### Tin vacancies: outward shift of the neighbours and maximum shift of a host atom

This table covers 14 tin vacancies. It shows outward shift of the neighbours and maximum shift of a host atom. Each value is a PBEsol result from the unnamed code.

| crystal | crystal structure | defect | mean outward shift of neighbours (Å) | max. shift of a host atom (Å) |
|---|---|---|---|---|
| Pd5GeSn | P4/mmm | Sn vacancy, cell of 27 atoms | -0.027 | 0.061 |
| SiGe3Sn2N8 | R3m | Sn vacancy (6-fold site), cell of 27 atoms | 0.021 | 0.108 |
| Ti2ZnSn | Pmmm | Sn vacancy, cell of 31 atoms | -0.045 | 0.150 |
| Cu6GeSn | Pmm2 | Sn vacancy, cell of 31 atoms | -0.096 | 0.161 |
| Sn3Te2Se | P-3m1 | Sn vacancy (next to 6 Te), cell of 23 atoms | -0.063 | 0.198 |
| La5Sn3 | P6_3/mcm | Sn vacancy, cell of 31 atoms | -0.038 | 0.222 |
| CoSn2 | I4/mcm | Sn vacancy, cell of 23 atoms | -0.018 | 0.225 |
| SnBi | Imm2 | Sn vacancy, +2.4% biaxial strain in the (100) plane, cell of 31 atoms | -0.096 | 0.307 |
| Ge3Sn3Te5S | P1 | Sn vacancy (next to 6 Te), cell of 23 atoms | -0.087 | 0.408 |
| PtSnSe4 | – | Sn vacancy, sheet, cell of 35 atoms | -0.203 | 0.552 |
| SiGe6Sn | P3m1 | Sn vacancy, cell of 31 atoms | -0.545 | 0.637 |
| Sn | diamond | Sn vacancy, cell of 31 atoms | -0.649 | 0.649 |
| SiSn5 | P-3m1 | Sn vacancy (site 5 of 5), cell of 35 atoms | -0.651 | 0.725 |
| AuSnAs | C2 | Sn vacancy, cell of 35 atoms | -0.440 | 1.364 |

As a rule, a larger maximum shift of a host atom goes with a smaller outward shift of the neighbours. Some crystals may not follow it. One exception is the Sn vacancy in CoSn2 compared with the Sn vacancy in Ti2ZnSn. The maximum shift of a host atom of the Sn vacancy in CoSn2 is larger (0.225 Å against 0.150 Å). Its outward shift of the neighbours, -0.018 Å, is still larger than the -0.045 Å of the Sn vacancy in Ti2ZnSn.

A mean outward shift of the neighbours of -0.392 Å holds for the 3 crystals that contain silicon. The remaining crystals average -0.160 Å. Compare the two ends. The Sn vacancy in SiGe3Sn2N8 shows the largest outward shift of the neighbours, 0.021 Å. The Sn vacancy in SiSn5 shows the smallest outward shift of the neighbours, -0.651 Å.